Calculated elastic constant C12 and elastic constant C11 for crystals that contain magnesium

What follows is a table of elastic constant C12 and elastic constant C11 for 16 crystals that contain magnesium, computed with PBEsol in the unnamed code.

```
crystal	structure	C12 (GPa)	C11 (GPa)
MgGa3Ni4	R-3m	114	259.0
MgAlInO4	R3m	131	254.0
MgAu	CsCl type	84	109.6
MgHfSi	P6_3/mmc	84	164.7
Mg2BeCd2Te5	R3m	30	60.3
La2Mg17	R-3m	23	78.6
MgGeBiN	P3m1	14	64.2
MgSnAsP	R3m	44	91.1
MgBeGe2As4	I-4	49	95.0
LiMg	CsCl type	21	36.5
MgHgTe2	I-42d	33	48.0
Mg2VGaP4	I-4	62	88.3
LiMg2InS4	I-42m	40	58.6
MgCdTe2	I-42d	33	48.5
Mg2ZnCd2Te5	R3m	31	62.3
Mg2InAgS4	I-42m	55	73.7
```

The highest elastic constant C12 in the table belongs to MgAlInO4 at 131 GPa, and the lowest to MgGeBiN at 14 GPa. By and large, the elastic constant C11 is higher for crystals whose elastic constant C12 is higher. Against the tendency, MgHgTe2 and MgGeBiN stand the other way round in elastic constant C11: MgHgTe2 has the higher elastic constant C12 (33 GPa vs. 14 GPa), but an elastic constant C11 of 48.0 GPa, which is lower than 64.2 GPa. One more exception concerns LiMg2InS4 and La2Mg17. The elastic constant C12 is 40 GPa for LiMg2InS4 and 23 GPa for La2Mg17, so the elastic constant C12 of LiMg2InS4 is higher. Even so, LiMg2InS4 ends up with an elastic constant C11 of 58.6 GPa, which is lower than the 78.6 GPa of La2Mg17.